The data set covers 13 films with (001) faces. Their ionisation energy, minimum direct gap and electron affinity are computed values, from HSE06 calculations run in VASP. All structures were relaxed with r2SCAN in an earlier step, and were not relaxed again for these calculations.

\begin{tabular}{lrrrrr}
\hline
crystal & crystal structure & film & ionisation energy (eV) & minimum direct gap (eV) & electron affinity (eV) \\
\hline
SnSe(001) & rock salt & 9.0 Å & 4.301 & 0.640 & 3.7 \\
PbS(001) & rock salt & 14.9 Å & 4.649 & 1.366 & 3.3 \\
SiSn(001) & Pmma & 12.2 Å, H-capped & 4.755 & 0.995 & 3.8 \\
Pb3Se2S(001) & Immm & 19.2 Å & 4.827 & 0.779 & 4.0 \\
CdSb(001) & Pbca & 8.5 Å & 4.939 & 1.376 & 3.6 \\
Cu2S(001) & P4\_32\_12 & 10.4 Å & 5.272 & 2.186 & 3.1 \\
Cd3Se2S(001) & Immm & 17.7 Å & 5.390 & 0.244 & 5.2 \\
CdO(001) & rock salt & 14.1 Å & 5.708 & 2.321 & 4.8 \\
YWN3(001) & C2/c & 5.8 Å & 5.921 & 2.760 & 3.2 \\
CaC2(001) & I4/mmm & 6.3 Å & 6.826 & 3.784 & 3.3 \\
ThGeO4(001) & I4\_1/a & 14.3 Å & 7.860 & 5.626 & 2.2 \\
KTcO4(001) & I4\_1/a & 12.6 Å & 8.734 & 4.778 & 4.0 \\
GeO2(001) & P4\_12\_12 & 9.0 Å & 9.183 & 3.958 & 5.2 \\
\hline
\end{tabular}

As a rule, though not without exception, a larger minimum direct gap is accompanied by a higher ionisation energy in this set. One counter-example is PbS(001), whose minimum direct gap of 1.366 eV is larger than the 0.244 eV of Cd3Se2S(001). Even so, its ionisation energy is lower, at 4.649 eV compared with 5.390 eV.

A further case is ThGeO4(001), whose minimum direct gap (5.626 eV) is larger than that of GeO2(001) (3.958 eV) but whose ionisation energy (7.860 eV) is lower than that of GeO2(001) (9.183 eV). Splitting the table, the 4 crystals that contain oxygen average 7.871 eV in ionisation energy, and the remainder 5.209 eV.